**The lattice parameter c and Fermi velocity of crystals with the hcp structure**

Listed are 14 crystals with the hcp structure with their lattice parameter c and Fermi velocity, each calculated with LDA in SIESTA 5.4.2.

```json
[
  {"crystal": "Cd", "c (Å)": 5.16, "mean Fermi velocity (×10⁵ m/s)": 12.957},
  {"crystal": "Fe", "c (Å)": 3.81, "mean Fermi velocity (×10⁵ m/s)": 3.941},
  {"crystal": "Cu", "c (Å)": 4.06, "mean Fermi velocity (×10⁵ m/s)": 10.126},
  {"crystal": "Tl", "c (Å)": 5.36, "mean Fermi velocity (×10⁵ m/s)": 12.023},
  {"crystal": "Pb", "c (Å)": 5.80, "mean Fermi velocity (×10⁵ m/s)": 10.623},
  {"crystal": "Zr", "c (Å)": 5.09, "mean Fermi velocity (×10⁵ m/s)": 3.496},
  {"crystal": "V", "c (Å)": 4.62, "mean Fermi velocity (×10⁵ m/s)": 3.466},
  {"crystal": "Ag", "c (Å)": 4.66, "mean Fermi velocity (×10⁵ m/s)": 13.684},
  {"crystal": "Al", "c (Å)": 4.63, "mean Fermi velocity (×10⁵ m/s)": 14.998},
  {"crystal": "Au", "c (Å)": 4.73, "mean Fermi velocity (×10⁵ m/s)": 13.405},
  {"crystal": "Y", "c (Å)": 5.54, "mean Fermi velocity (×10⁵ m/s)": 2.600},
  {"crystal": "Mo", "c (Å)": 4.79, "mean Fermi velocity (×10⁵ m/s)": 5.273},
  {"crystal": "Os", "c (Å)": 4.29, "mean Fermi velocity (×10⁵ m/s)": 8.084},
  {"crystal": "Re", "c (Å)": 4.43, "mean Fermi velocity (×10⁵ m/s)": 5.761}
]
```

No clear relation between lattice parameter c and Fermi velocity emerges from the table. In the table, the highest Fermi velocity belongs to Al (14.998 ×10⁵ m/s) and the lowest Fermi velocity to Y (2.600 ×10⁵ m/s).